## Calculated formation energy, density and maximum zone-centre phonon frequency without LO shift of crystals that contain boron

We calculated the formation energy, density and maximum zone-centre phonon frequency without LO shift of 12 crystals that contain boron. The method was PBEsol, and the program was VASP. The results are in the table.

\begin{tabular}{lrrrr}
\hline
crystal & structure & formation energy (eV/atom) & density (g/cm³) & max. phonon at Γ, no LO shift (cm⁻¹) \\
\hline
FePtB2 & Pmc2\_1 & -0.18 & 12.4 & 665.08 \\
B2PN & R3m & -0.35 & 3.2 & 985.13 \\
Na2AlBC2 & P-6m2 & 0.40 & 2.4 & 949.13 \\
InBO3 & R-3c & -2.13 & 5.5 & 1221.80 \\
VGe2B & P3m1 & 0.31 & 5.8 & 483.15 \\
B6As & R-3m & -0.17 & 3.6 & 1017.90 \\
B2CS & R3m & -0.08 & 3.1 & 1031.24 \\
LaB6 & Pm-3m & -0.56 & 4.8 & 1292.14 \\
Al2InBP4 & P3m1 & -0.18 & 3.3 & 675.75 \\
YB6 & Pm-3m & -0.40 & 3.8 & 1371.06 \\
SrB6 & Pm-3m & -0.44 & 3.5 & 1225.37 \\
AlBSbN & Pmm2 & -0.07 & 5.0 & 889.56 \\
\hline
\end{tabular}

A higher maximum zone-centre phonon frequency without LO shift generally went with a lower formation energy. This was a tendency, not a strict rule. An exception appeared with Na2AlBC2. Its maximum zone-centre phonon frequency without LO shift of 949.13 cm⁻¹ exceeded the 665.08 cm⁻¹ of FePtB2. Its formation energy of 0.40 eV/atom was nonetheless higher than that of FePtB2, which was -0.18 eV/atom. YB6 was another exception. Its maximum zone-centre phonon frequency without LO shift was higher than that of InBO3 (1371.06 cm⁻¹ against 1221.80 cm⁻¹). Yet its formation energy was higher than that of InBO3 (-0.40 eV/atom against -2.13 eV/atom).